Calculated maximum zone-centre phonon frequency without LO shift, formation energy and elastic constant C12 of crystals of space group Im-3m

This section reports calculated maximum zone-centre phonon frequency without LO shift, formation energy and elastic constant C12 for 12 crystals of space group Im-3m. All values were obtained with PET-OMat-S as implemented in UPET.

```
crystal    max. phonon at Γ, no LO shift (cm⁻¹)  formation energy (eV/atom)  C12 (GPa)
Al4RhIr3                                  336.5                     −0.9887        168
Mn3Ni5                                    288.2                     −0.0344        162
Zr4Pt7Ge6                                 228.0                     −0.7160        137
Co3NiPt4                                  222.1                      0.0521        232
CoW7                                      221.3                      0.1153        211
NiRu7                                     211.5                      0.5712        335
CoRu7                                     209.4                      0.5837        324
Ta5W3                                     187.5                     −0.0603        181
Pd3Sn7                                    170.9                     −0.2938         64
Hf4Co3Ni                                  161.2                     −0.3975        120
Y3ScHg4                                   154.5                     −0.4887         53
FeAu7                                     151.3                      0.1081        137
```

Of the crystals in the table, NiRu7 has the highest elastic constant C12 at 335 GPa, and Y3ScHg4 the lowest at 53 GPa. In general, the elastic constant C12 is higher where the formation energy is higher, with some exceptions. The tendency does not hold for Pd3Sn7 and Al4RhIr3: with −0.2938 eV/atom the formation energy of Pd3Sn7 is higher than the −0.9887 eV/atom of Al4RhIr3, while the elastic constant C12 of Pd3Sn7, 64 GPa, is lower than that of Al4RhIr3, 168 GPa.